The table below gives the calculated mean nearest-neighbour distance and formation energy of 9 crystals that contain silicon, obtained with r2SCAN in VASP 6.6.1.

```
crystal        structure  mean nearest-neighbour distance (Å)  formation energy (eV/atom)
Si2SnCO8            Imm2                               1.5685                       -1.89
SiO2            P4_12_12                               1.6123                       -3.05
ZrSi4Sn3S2O14         Pm                               1.7336                       -2.25
CdCu2SiO4         Pmn2_1                               1.7943                       -1.55
W2SiGeO8             I-4                               1.8315                       -1.93
Si3GeC2           Cmc2_1                               1.9901                        0.03
TiCo2PtSi4            Pm                               2.3277                       -0.44
Si9Sn                R3m                               2.3704                        0.07
RuSi               P2_13                               2.3802                       -0.65
```

Si9Sn has the highest formation energy in the table (0.07 eV/atom), and SiO2 the lowest formation energy (-3.05 eV/atom). The mean nearest-neighbour distance generally follows the formation energy: where one is higher, the other is usually larger. Compare Si2SnCO8 and ZrSi4Sn3S2O14: -1.89 eV/atom against -2.25 eV/atom for the formation energy, but 1.5685 Å against 1.7336 Å for the mean nearest-neighbour distance, so the mean nearest-neighbour distance of Si2SnCO8 is smaller despite its higher formation energy. Of the crystals listed, 5 contain oxygen. Their mean formation energy is -2.13 eV/atom, compared with -0.25 eV/atom for the rest.